Summary of band gap, ionisation energy and electron affinity for sheets that contain tin

The table below lists the band gap, ionisation energy and electron affinity of 13 sheets that contain tin. All values were calculated with r2SCAN+D3(BJ) in VASP 6.6.1. The structures used here come from an earlier relaxation with PBE+D3(BJ).

```
crystal	form	band gap (eV)	ionisation energy (eV)	electron affinity (eV)
Na2SnH6O6	single layer	4.6	6.3	1.67
BaSnF4	2 layers	3.8	5.9	2.08
SnO	single layer	3.4	5.7	2.32
Mg2SnBr6	2 layers	3.1	6.5	3.39
SnPb3I8	single layer	2.6	6.2	3.63
SnPbO2	2 layers	1.9	5.6	3.66
MgSn2O3	2 layers	1.3	5.1	3.76
SnSeS	single layer	1.2	6.4	5.21
Sn3Se2S4	2 layers	1.2	6.4	5.22
SnSe2	single layer	1.0	6.3	5.26
SnS2	parallel, S over Sn	1.7	7.0	5.39
GeSn3Se8	2 layers	0.5	6.1	5.63
SnO2	2 layers	2.8	8.7	5.92
```

The electron affinity ranges from 1.67 eV for Na2SnH6O6 to 5.92 eV for SnO2. The electron affinity and the band gap mostly move in opposite directions. A crystal with a larger electron affinity usually has a smaller band gap. Comparing SnO2 with SnSeS shows an exception. The electron affinity of SnO2 is larger (5.92 eV against 5.21 eV), while its band gap is larger (2.8 eV against 1.2 eV). Averaged over the 4 crystals that contain selenium, the electron affinity is 5.33 eV, compared with 3.54 eV for the rest.